# Crystals of space group P-31m: calculated shear modulus and density

Using PET-OMat-S+D3(BJ) as implemented in UPET, we computed the shear modulus and density of 7 crystals of space group P-31m. The table below summarizes these values.

\begin{tabular}{lrr}
\hline
crystal & shear modulus (GPa) & density (g/cm³) \\
\hline
MgSn2I6 & 10.03 & 4.96 \\
MgSn2I3Br3 & 10.71 & 4.72 \\
Zr2PtS6 & 15.22 & 5.03 \\
ZrPt2S6 & 16.39 & 6.09 \\
ZrHf2Se6 & 28.53 & 7.00 \\
Sc6Ga2InN9 & 112.33 & 5.43 \\
Sc6GaIn2N9 & 118.87 & 5.63 \\
\hline
\end{tabular}

As a rule, though not without exceptions, a higher shear modulus goes along with a higher density in this set. Compare Sc6Ga2InN9 with ZrPt2S6. The shear modulus is higher for Sc6Ga2InN9 (112.33 GPa against 16.39 GPa), but the density of Sc6Ga2InN9 is lower (5.43 g/cm³ against 6.09 g/cm³). The 3 crystals that contain zirconium have a mean density of 6.04 g/cm³, while the others average 5.18 g/cm³. The density ranges from 4.72 g/cm³ for MgSn2I3Br3 up to 7.00 g/cm³ for ZrHf2Se6.